**Calculated longitudinal speed of sound and bulk modulus for crystals of space group P4mm that contain oxygen**

Each row of the table is one of 11 crystals of space group P4mm that contain oxygen, and the columns give the longitudinal speed of sound and bulk modulus. All values come from calculations with SevenNet-0, run in SevenNet.

```
crystal       longitudinal speed of sound (km/s)  bulk modulus (GPa)
La2SnPbO2                                  3.175               51.75
Li2Pd4BiAsO8                               3.529               55.90
Li2Pt4BiAsO8                               3.335               73.97
Sr2TiPbO6                                  4.813               81.63
Ba2TiPbO6                                  5.121               98.55
Sr2ZrPbO6                                  4.983              104.45
Sr2SnPbO6                                  5.156              104.97
Ba2ZrTiO6                                  6.368              132.03
Sr2ZrSnO6                                  6.198              138.78
Sr2ZrHfO6                                  6.194              147.58
ReMoO6                                     6.758              150.75
```

The highest bulk modulus in the table belongs to ReMoO6, at 150.75 GPa. The lowest belongs to La2SnPbO2, at 51.75 GPa. The longitudinal speed of sound and the bulk modulus tend to go together in this table: a higher longitudinal speed of sound usually comes with a higher bulk modulus. Not every pair follows the trend. Ba2ZrTiO6, whose longitudinal speed of sound is higher than that of Sr2ZrHfO6 (6.368 km/s versus 6.194 km/s), has a bulk modulus of 132.03 GPa, which is lower than the 147.58 GPa found for Sr2ZrHfO6. Among the crystals, 4 contain zirconium. Their mean bulk modulus is 130.71 GPa, compared with 88.22 GPa for the others.